## Point defects in crystals that contain selenium: maximum shift of a host atom and defect formation energy

The following 13 point defects in crystals that contain selenium were calculated with PET-OMAD-S in UPET 0.3.1, and the table gives their maximum shift of a host atom and defect formation energy.

| crystal | crystal structure | defect | max. shift of a host atom (Å) | defect formation energy (eV) |
|---|---|---|---|---|
| CsSb2Se4 | P-1 | Sb vacancy (5-fold site), cell of 27 atoms | 0.968 | 1.73 |
| Zn4TeSeS2 | P3m1 | Te vacancy (site 1 of 2), cell of 47 atoms | 0.697 | 1.90 |
| Ge4TeSe3 | R3m | Te vacancy, cell of 31 atoms | 0.462 | 1.57 |
| Hf6Ta2TeSe14S | – | Hf vacancy (site 3 of 4), sheet, cell of 23 atoms | 0.370 | 5.02 |
| PtTeSe | P3m1 | Te-on-Pt antisite, cell of 27 atoms | 0.307 | 1.43 |
| Cd3TeSe2 | Cmc2_1 | Se-on-Cd antisite (next to 3 Se and 1 Te), cell of 36 atoms | 0.248 | 2.39 |
| CdSe | rock salt | H interstitial, cell of 33 atoms | 0.239 | 0.80 |
| Pb2TeSe | P4mm | Pb vacancy (next to 2 Se and 4 Te), cell of 31 atoms | 0.163 | 1.56 |
| Sn3TeSe2 | Immm | Se-on-Te antisite, cell of 30 atoms | 0.120 | -0.35 |
| Mg4P2Se | P4/mmm | Se interstitial, cell of 29 atoms | 0.092 | -2.75 |
| Pb2SeS | P3m1 | S-on-Se antisite, cell of 36 atoms | 0.089 | -0.11 |
| SnPb4Te3Se2 | R3m | He interstitial, cell of 31 atoms | 0.084 | 0.79 |
| OsSe2 | Pa-3 | Os vacancy, cell of 23 atoms | 0.037 | 1.06 |

In general, the defect formation energy is higher where the maximum shift of a host atom is larger. The relation is a tendency, not a rule. The Se-on-Te antisite in Sn3TeSe2 and the Os vacancy in OsSe2 do not follow this tendency. The Se-on-Te antisite in Sn3TeSe2 has the larger maximum shift of a host atom (0.120 Å against 0.037 Å), but its defect formation energy (-0.35 eV) is lower than that of the Os vacancy in OsSe2 (1.06 eV). Splitting the table by whether the crystals contain tellurium gives mean defect formation energies of 1.79 eV for those 8 crystals and 0.15 eV for the others. The defects are neutral. Their energies refer to atoms exchanged with the pure elements.